Calculated values of the density, mean nearest-neighbour distance, entropy at 298 K and Young's modulus are reported for 8 crystals of three elements. All calculations were performed with VASP at the PBEsol level.

| crystal | density (g/cm³) | mean nearest-neighbour distance (Å) | entropy at 298 K (J/(K·mol of atoms)) | Young's modulus (GPa) |
|---|---|---|---|---|
| ZnBeS2 (P3m1) | 3.446 | 2.1564 | 22.5 | 113.44 |
| IrSbS (P2_13) | 10.506 | 2.4606 | 27.9 | 238.72 |
| Y3In2Ag (P-3m1) | 6.715 | 3.1406 | 47.0 | 64.52 |
| LiAg2Ge (Heusler) | 7.843 | 2.7281 | 39.3 | 73.15 |
| Al3AsP2 (Imm2) | 2.838 | 2.3818 | 23.4 | 111.07 |
| ZrTi3C4 (Pm-3m) | 5.491 | 2.2031 | 13.6 | 435.67 |
| TlAgSe (Pnma) | 9.255 | 2.8145 | 53.8 | 38.88 |
| Rb3KI4 (Pm-3m) | 3.519 | 3.6184 | 58.0 | 14.06 |

With 58.0 J/(K·mol of atoms), the entropy at 298 K of Rb3KI4 is the highest in the set. The lowest entropy at 298 K, 13.6 J/(K·mol of atoms), is calculated for ZrTi3C4. A higher entropy at 298 K is generally accompanied by a larger mean nearest-neighbour distance, although the trend is not strict. An exception is provided by ZnBeS2 and ZrTi3C4: ZnBeS2 has the higher entropy at 298 K (22.5 J/(K·mol of atoms) against 13.6 J/(K·mol of atoms)), yet its mean nearest-neighbour distance is smaller (2.1564 Å against 2.2031 Å). The 3 crystals that contain silver show a mean entropy at 298 K of 46.7 J/(K·mol of atoms), compared with 29.1 J/(K·mol of atoms) for the remaining ones.